Below are surface energy, ionisation energy and electron affinity of 13 films with (001) faces that contain oxygen. All values were calculated with PBEsol in Quantum ESPRESSO.

| crystal | crystal structure | film | surface energy (J/m²) | ionisation energy (eV) | electron affinity (eV) |
|---|---|---|---|---|---|
| NaIO4(001) | I4_1/a | 8.8 Å | 0.196 | 8.222 | 6.07 |
| Mg2ZnO3(001) | C2/m | 5.7 Å | 1.394 | 5.811 | 3.78 |
| Y2O3(001) | P-42_1c | 8.8 Å | 1.300 | 4.069 | 1.66 |
| Al2Ga2GeO8(001) | C2/m | 15.2 Å | 1.527 | 6.759 | 5.28 |
| HfTiO4(001) | P2/c | 10.1 Å | 1.194 | 6.069 | 3.80 |
| Ba2ZnO3(001) | C2/c | 18.7 Å | 0.783 | 4.164 | 1.71 |
| BiPO4(001) | Cmcm | 3.6 Å | 0.417 | 7.086 | 4.02 |
| GeO2(001) | rutile | 5.8 Å | 1.315 | 8.151 | 5.79 |
| GeSnO4(001) | P2_1/c | 10.2 Å | 1.456 | 7.287 | 6.28 |
| HfO2(001) | P4_2/mnm | 6.4 Å | 1.673 | 6.488 | 2.22 |
| TaNO(001) | P2_1/c | 5.1 Å | 1.717 | 6.940 | 4.99 |
| HfNb2O6(001) | P4_2/mnm | 4.5 Å | 1.481 | 4.713 | 3.08 |
| MnO2(001) | Pnma | 4.6 Å | 0.719 | 6.509 | 5.91 |

Crystals with a higher ionisation energy mostly have a larger electron affinity as well. The trend fails for BiPO4(001) against MnO2(001). Ionisation energy: 7.086 eV and 6.509 eV. Electron affinity: 4.02 eV and 5.91 eV. So BiPO4(001) has the higher ionisation energy, yet its electron affinity is smaller.